The table below lists the density and lattice parameter a of 15 crystals of space group Pc that contain nitrogen, as calculated with PET-MAD-S 1.6 in UPET. The column of mean atomic mass followed from the formula alone and was not part of the calculated results.

| crystal | density (g/cm³) | mean atomic mass (u) | a (Å) |
|---|---|---|---|
| MgZnSi2N4 | 4.01 | 25.2 | 5.01 |
| Mg2SiGeN4 | 3.81 | 25.7 | 5.09 |
| Mg2SiSnN4 | 4.26 | 31.4 | 5.25 |
| AlGaPN | 3.86 | 35.4 | 5.83 |
| Zn2SiGeN4 | 5.53 | 35.9 | 5.11 |
| Mg2GeSnN4 | 4.78 | 37.0 | 5.34 |
| Zn2SiSnN4 | 5.85 | 41.7 | 5.25 |
| AlGaAsN | 4.43 | 46.4 | 5.91 |
| Zn2GeSnN4 | 6.33 | 47.3 | 5.33 |
| ZrWN2O2 | 8.33 | 55.8 | 5.03 |
| HfZn2SnN4 | 7.50 | 60.5 | 5.40 |
| AlGaIn2As2N2 | 5.54 | 63.0 | 6.13 |
| Nb2AsN | 7.43 | 68.7 | 4.45 |
| TaNbN2 | 11.56 | 75.5 | 4.10 |
| Ta2PN2Cl | 8.85 | 76.1 | 5.92 |

Across these crystals, the lattice parameter a varied without any evident pattern with respect to the mean atomic mass. With almost the same mean atomic mass (75.5 u against 76.1 u), TaNbN2 and Ta2PN2Cl still differed markedly in lattice parameter a (4.10 Å against 5.92 Å).